Using VASP with r2SCAN+D3(BJ), formation energy, mean nearest-neighbour distance and band gap were computed for 10 crystals that contain selenium, and these values make up the table below.

\begin{tabular}{lrrrr}
\hline
crystal & structure & formation energy (eV/atom) & mean nearest-neighbour distance (Å) & band gap (eV) \\
\hline
P8TeSe11 & P1 & -0.04 & 2.29 & 1.770 \\
NaGaSeS & R3m & -0.97 & 2.62 & 0.816 \\
Ti2TeSe2S & P3m1 & -1.12 & 2.56 & 0.000 \\
Bi5SbTe5Se4 & P3m1 & -0.30 & 2.99 & 0.568 \\
TiSn2Se5S & P3m1 & -0.73 & 2.63 & 0.284 \\
TiPtTe2Se2 & Cm & -0.75 & 2.54 & 0.000 \\
InSe & R3m & -0.66 & 2.64 & 0.822 \\
Sb2Te2Se & C2/m & -0.16 & 2.90 & 0.265 \\
GaIn2Se2S2 & P3m1 & -0.64 & 2.48 & 0.000 \\
Ti2WMoSe8 & P-6m2 & -0.91 & 2.54 & 0.000 \\
\hline
\end{tabular}

Of all entries, Bi5SbTe5Se4 shows the largest mean nearest-neighbour distance (2.99 Å), while P8TeSe11 shows the smallest (2.29 Å). If the crystals are sorted by mean nearest-neighbour distance, the band gap column does not follow in any clear way.